This table gives density and volume per atom for 7 crystals of space group P4_2/nmc. Calculations done in UPET at the PET-OMat-S level. Mean atomic mass here is a formula value, not an output of the runs.

| crystal | density (g/cm³) | mean atomic mass (u) | volume per atom (Å³) |
|---|---|---|---|
| NaBH4 | 1.13 | 6.31 | 9.275 |
| ZrO2 | 5.90 | 41.07 | 11.558 |
| Nb4O5 | 6.79 | 50.18 | 12.276 |
| ZrS2 | 4.10 | 51.78 | 20.977 |
| ZrSe2 | 5.61 | 83.06 | 24.564 |
| Zn3Sb2 | 5.65 | 87.93 | 25.845 |
| Cd3As2 | 5.93 | 97.41 | 27.262 |

For volume per atom, Cd3As2 is at the top with 27.262 Å³ and NaBH4 at the bottom with 9.275 Å³. Sorted by volume per atom, the crystals stand in the same order as sorted by mean atomic mass. No exceptions.